For 9 crystals that contain hafnium, the density of states near the Fermi level and Fermi velocity were computed at the PBEsol level with GPAW. The results are collected in the table. The calculations were performed on structures previously relaxed at the PBE level. The mean atomic mass is not a result of the calculations but follows directly from the formula.

| crystal | structure | DOS within 0.2 eV of the Fermi level (states/eV per atom) | mean atomic mass (u) | mean Fermi velocity (×10⁵ m/s) |
|---|---|---|---|---|
| HfTa | Cmmm | 1.69 | 179.7 | 4.0 |
| ScHf2Nb | Pmm2 | 0.95 | 123.7 | 2.9 |
| LuHfNbAl | Pmm2 | 1.30 | 118.3 | 2.5 |
| HfSi | NiAs type | 0.34 | 103.3 | 4.7 |
| HfN | NiAs type | 0.36 | 96.2 | 5.7 |
| HfTiGe2 | Amm2 | 0.47 | 92.9 | 4.1 |
| HfSiGe2 | P-4m2 | 0.47 | 88.0 | 3.2 |
| HfTiSiGe | Pmmm | 0.54 | 81.8 | 3.8 |
| HfVN2 | P4/mmm | 0.74 | 64.4 | 3.7 |

Where the density of states near the Fermi level is higher, the Fermi velocity is, as a rule, lower. This tendency is not followed by HfTa and HfSiGe2. Although HfTa has the higher density of states near the Fermi level (1.69 states/eV per atom against 0.47 states/eV per atom), its Fermi velocity is higher (4.0 ×10⁵ m/s against 3.2 ×10⁵ m/s). The highest Fermi velocity in the table is found for HfN (5.7 ×10⁵ m/s), the lowest for LuHfNbAl (2.5 ×10⁵ m/s).